# Crystals that contain palladium: transverse speed of sound, elastic constant C11 and Young's modulus

With PET-MAD-S 1.6 in UPET, we calculate the transverse speed of sound, elastic constant C11 and Young's modulus of 12 crystals that contain palladium and list them below.

\begin{tabular}{lrrrr}
\hline
crystal & structure & transverse speed of sound (km/s) & C11 (GPa) & Young's modulus (GPa) \\
\hline
Ti4PdPt3Ge4 & P-43m & 2.6 & 202.6 & 163 \\
V3Pd2 & I4/mmm & 2.5 & 228.5 & 146 \\
Cu3Pd & Cu3Au type & 2.3 & 177.2 & 144 \\
LaPd3 & Cu3Au type & 2.1 & 162.2 & 115 \\
Pd6Si2Ge & P-6 & 2.1 & 224.1 & 115 \\
SrPd2GeAs & I4mm & 2.1 & 131.8 & 87 \\
Al2Pd & antifluorite & 2.4 & 154.2 & 83 \\
Li2AlPd & F-43m & 2.6 & 86.1 & 75 \\
PdPtSbAs & P3m1 & 1.5 & 151.4 & 65 \\
La2Ga4Pd3Ir & P4mm & 1.3 & 137.2 & 46 \\
AuPdSnSb & P3m1 & 1.3 & 87.2 & 45 \\
CaPdBr6 & R-3 & 1.7 & 42.6 & 32 \\
\hline
\end{tabular}

On the whole, the crystals with the higher transverse speed of sound also have the higher Young's modulus. The tendency fails for Li2AlPd against Cu3Pd: the transverse speed of sound of Li2AlPd is higher (2.6 km/s versus 2.3 km/s), and still its Young's modulus is lower (75 GPa versus 144 GPa). Another exception appears when we compare Al2Pd with LaPd3. Although Al2Pd shows the higher transverse speed of sound (2.4 km/s against 2.1 km/s for LaPd3), its Young's modulus is lower, with 83 GPa against 115 GPa.